For 11 films that contain sulfur, we calculated the minimum direct gap, ionisation energy and electron affinity with HSE06@PBE, using GPAW 26.7.0. The results are collected in the following table. The structures used here come from an earlier relaxation with PBEsol.

| crystal | crystal structure | film | minimum direct gap (eV) | ionisation energy (eV) | electron affinity (eV) |
|---|---|---|---|---|---|
| Pb5TeS4(110) | I4/m | 13.4 Å | 1.36 | 4.555 | 3.3 |
| ZnS(110) | zinc blende | 11.4 Å | 3.59 | 6.866 | 3.3 |
| AgBi2S3Br(010) | P2_1/m | 6.0 Å | 1.94 | 6.229 | 4.5 |
| CsKS(110) | half-Heusler | 8.2 Å | 2.62 | 3.963 | 1.4 |
| GaBSO2(010) | Ima2 | 9.0 Å | 2.31 | 7.037 | 4.9 |
| GeS2(110) | I-42d | 7.9 Å | 3.05 | 7.376 | 4.3 |
| Mg3Te2S(11-20) | P3m1 | 10.9 Å | 3.08 | 6.154 | 3.1 |
| Zn2SeS(11-20) | R3m | 7.8 Å | 3.28 | 6.590 | 3.3 |
| Zn2CdHgS4(11-20) | P3m1 | 7.9 Å | 2.78 | 6.643 | 3.9 |
| PbS(110) | rock salt | 4.2 Å | 2.60 | 5.322 | 2.9 |
| SrS(110) | – | 8 Å, Sr at the surface | 3.21 | 4.890 | 1.7 |

Of all crystals here, CsKS(110) comes out with the lowest ionisation energy, 3.963 eV. At the other end is GeS2(110), with 7.376 eV. In most cases, the crystal with the higher ionisation energy also has the larger electron affinity. ZnS(110) and AgBi2S3Br(010) go against this tendency. With an ionisation energy of 6.866 eV, ZnS(110) is above AgBi2S3Br(010) (6.229 eV), while the electron affinity of ZnS(110), 3.3 eV, is smaller than that of AgBi2S3Br(010), 4.5 eV.